### Crystals of space group P4_2/mnm that contain oxygen, mean nearest-neighbour distance, density and lattice parameter c

Here are calculated mean nearest-neighbour distance, density and lattice parameter c for 6 crystals of space group P4_2/mnm that contain oxygen. The calculations were done with vdW-DF-cx in SIESTA 5.4.2. The mean atomic mass is not a calculated result. It follows from the formula.

| crystal | mean nearest-neighbour distance (Å) | mean atomic mass (u) | density (g/cm³) | c (Å) |
|---|---|---|---|---|
| SiO2 | 1.78 | 20.0 | 4.17 | 2.71 |
| CrO2 | 1.89 | 28.0 | 4.96 | 2.90 |
| GeO2 | 1.91 | 34.9 | 5.93 | 2.94 |
| TiO2 | 1.95 | 26.6 | 4.25 | 2.96 |
| HfO2 | 2.08 | 70.2 | 9.29 | 3.23 |
| ZnO | 1.95 | 40.7 | 5.35 | 3.30 |

Crystals with a larger lattice parameter c mostly have a larger mean nearest-neighbour distance as well, though not in every case. ZnO does not fit the trend. Compared with HfO2, its lattice parameter c is larger (3.30 Å against 3.23 Å), while its mean nearest-neighbour distance is smaller (1.95 Å against 2.08 Å). Lattice parameter c ranges from 2.71 Å for SiO2 up to 3.30 Å for ZnO.